Calculated band gaps of crystals that contain sulfur

The band gaps reported here for 10 crystals that contain sulfur are calculated values. They were obtained with Quantum ESPRESSO 7.5, using PBE+D2. The structures used here were obtained from a previous relaxation with PBE+D3(BJ). Mean atomic masses were obtained from the chemical formulas rather than from the calculations.

<table>
<tr><th>crystal</th><th>structure</th><th>band gap (eV)</th><th>mean atomic mass (u)</th></tr>
<tr><td>As2S3</td><td>P-1</td><td>1.558</td><td>49.2</td></tr>
<tr><td>SbSI</td><td>Pnma</td><td>1.556</td><td>93.6</td></tr>
<tr><td>Al2SeS</td><td>P2_1/m</td><td>1.489</td><td>41.2</td></tr>
<tr><td>Al4Se3S</td><td>P3m1</td><td>1.242</td><td>47.1</td></tr>
<tr><td>SnS2</td><td>P6_3mc</td><td>1.064</td><td>60.9</td></tr>
<tr><td>Sn2Se3S</td><td>Pm</td><td>0.518</td><td>84.4</td></tr>
<tr><td>Mo2Se3S</td><td>P-3m1</td><td>0.413</td><td>76.8</td></tr>
<tr><td>NbMoS4</td><td>P-6m2</td><td>0.000</td><td>52.8</td></tr>
<tr><td>V3Se2S4</td><td>P-3m1</td><td>0.000</td><td>48.8</td></tr>
<tr><td>ZrS2</td><td>fluorite</td><td>0.000</td><td>51.8</td></tr>
</table>

For the crystals in the table, the mean atomic mass gives no clear indication of the band gap. For As2S3 and V3Se2S4, nearly identical mean atomic masses (49.2 u vs 48.8 u) are accompanied by distinctly different band gaps (1.558 eV vs 0.000 eV).